**Crystals that contain scandium: longitudinal speed of sound, elastic constant C33, shear modulus and density**

Each of the 8 crystals that contain scandium in the table was calculated with PBEsol using the unnamed code, and the columns give their longitudinal speed of sound, elastic constant C33, shear modulus and density.

| crystal | longitudinal speed of sound (km/s) | C33 (GPa) | shear modulus (GPa) | density (g/cm³) |
|---|---|---|---|---|
| Sc2Ga4FeGe2 (I4/mmm) | 5.07 | 185 | 47.2 | 6.30 |
| LuScAs2O8 (I-4m2) | 6.46 | 348 | 67.6 | 5.72 |
| LaSc2GaO6 (R3) | 6.83 | 224 | 70.1 | 5.52 |
| Sc3ZnGaCdO8 (R3m) | 6.89 | 251 | 61.1 | 5.06 |
| ScGa5N6 (R3) | 7.18 | 282 | 83.3 | 5.59 |
| Sc2N (I4_1/amd) | 7.79 | 166 | 79.3 | 3.70 |
| YSc2BN4 (I4/mmm) | 8.08 | 670 | 95.2 | 4.52 |
| YSc2Al2N5 (R-3m) | 9.11 | 459 | 134.3 | 4.73 |

The highest density in the table belongs to Sc2Ga4FeGe2 (6.30 g/cm³), the lowest to Sc2N (3.70 g/cm³). On the whole, the density is lower where the longitudinal speed of sound is higher. YSc2Al2N5 and Sc2N go against this trend. YSc2Al2N5 has the higher longitudinal speed of sound of the two (9.11 km/s against 7.79 km/s), yet its density, 4.73 g/cm³, is higher than that of Sc2N, 3.70 g/cm³.